Calculated formation energy, mean nearest-neighbour distance, density and minimum direct gap for crystals that contain lead

For this part of the report, 17 crystals that contain lead were calculated with r2SCAN in the unnamed plane-wave code, and their formation energy, mean nearest-neighbour distance, density and minimum direct gap are given in the table.

```json
[
  {"crystal": "K2Ge2Pb2O7", "structure": "P-3", "formation energy (eV/atom)": -1.765, "mean nearest-neighbour distance (Å)": 1.983, "density (g/cm³)": 5.43, "minimum direct gap (eV)": 3.74},
  {"crystal": "SiPb6O8", "structure": "F-43m", "formation energy (eV/atom)": -1.609, "mean nearest-neighbour distance (Å)": 1.999, "density (g/cm³)": 7.71, "minimum direct gap (eV)": 2.81},
  {"crystal": "HgPb2SeS2", "structure": "P-3m1", "formation energy (eV/atom)": -0.462, "mean nearest-neighbour distance (Å)": 2.909, "density (g/cm³)": 8.23, "minimum direct gap (eV)": 0.94},
  {"crystal": "CdPb4Te5", "structure": "I4/m", "formation energy (eV/atom)": -0.479, "mean nearest-neighbour distance (Å)": 3.129, "density (g/cm³)": 7.82, "minimum direct gap (eV)": 1.37},
  {"crystal": "SiSnPb2P4", "structure": "I-4", "formation energy (eV/atom)": 0.017, "mean nearest-neighbour distance (Å)": 2.455, "density (g/cm³)": 5.68, "minimum direct gap (eV)": 0.58},
  {"crystal": "ZrTiPb2O6", "structure": "P4mm", "formation energy (eV/atom)": -2.629, "mean nearest-neighbour distance (Å)": 2.062, "density (g/cm³)": 7.88, "minimum direct gap (eV)": 3.38},
  {"crystal": "Pb2TeSe", "structure": "P3m1", "formation energy (eV/atom)": -0.443, "mean nearest-neighbour distance (Å)": 3.005, "density (g/cm³)": 6.41, "minimum direct gap (eV)": 1.34},
  {"crystal": "Sr2ZrPbO6", "structure": "I4/m", "formation energy (eV/atom)": -2.748, "mean nearest-neighbour distance (Å)": 2.194, "density (g/cm³)": 6.62, "minimum direct gap (eV)": 2.93},
  {"crystal": "CaTi2PbSeO5", "structure": "Amm2", "formation energy (eV/atom)": -2.634, "mean nearest-neighbour distance (Å)": 2.024, "density (g/cm³)": 5.37, "minimum direct gap (eV)": 1.46},
  {"crystal": "Cd2PbSe3", "structure": "P3m1", "formation energy (eV/atom)": -0.636, "mean nearest-neighbour distance (Å)": 2.702, "density (g/cm³)": 5.78, "minimum direct gap (eV)": 1.39},
  {"crystal": "HgPbSe2", "structure": "P-4m2", "formation energy (eV/atom)": -0.308, "mean nearest-neighbour distance (Å)": 2.763, "density (g/cm³)": 6.80, "minimum direct gap (eV)": 0.99},
  {"crystal": "Ti2Pb2N3F3", "structure": "Pmmm", "formation energy (eV/atom)": -1.625, "mean nearest-neighbour distance (Å)": 2.156, "density (g/cm³)": 7.73, "minimum direct gap (eV)": 0.21},
  {"crystal": "Si4PbC5", "structure": "P3m1", "formation energy (eV/atom)": 0.174, "mean nearest-neighbour distance (Å)": 1.904, "density (g/cm³)": 5.37, "minimum direct gap (eV)": 1.23},
  {"crystal": "Ba3Zr2PbO9", "structure": "P-3m1", "formation energy (eV/atom)": -3.045, "mean nearest-neighbour distance (Å)": 2.274, "density (g/cm³)": 6.92, "minimum direct gap (eV)": 3.60},
  {"crystal": "CaPb2Cl6", "structure": "I4/mmm", "formation energy (eV/atom)": -1.682, "mean nearest-neighbour distance (Å)": 2.764, "density (g/cm³)": 4.22, "minimum direct gap (eV)": 3.34},
  {"crystal": "Cd2Pb2Te3Se", "structure": "P3m1", "formation energy (eV/atom)": -0.457, "mean nearest-neighbour distance (Å)": 2.896, "density (g/cm³)": 5.86, "minimum direct gap (eV)": 1.74},
  {"crystal": "CaTi2PbO6", "structure": "Pmm2", "formation energy (eV/atom)": -2.982, "mean nearest-neighbour distance (Å)": 1.960, "density (g/cm³)": 5.62, "minimum direct gap (eV)": 3.19}
]
```

I found that a larger minimum direct gap usually went together with a lower formation energy. The trend was broken by Pb2TeSe and Ti2Pb2N3F3: although the minimum direct gap of Pb2TeSe (1.34 eV) was larger than that of Ti2Pb2N3F3 (0.21 eV), its formation energy (-0.443 eV/atom) was higher than that of Ti2Pb2N3F3 (-1.625 eV/atom).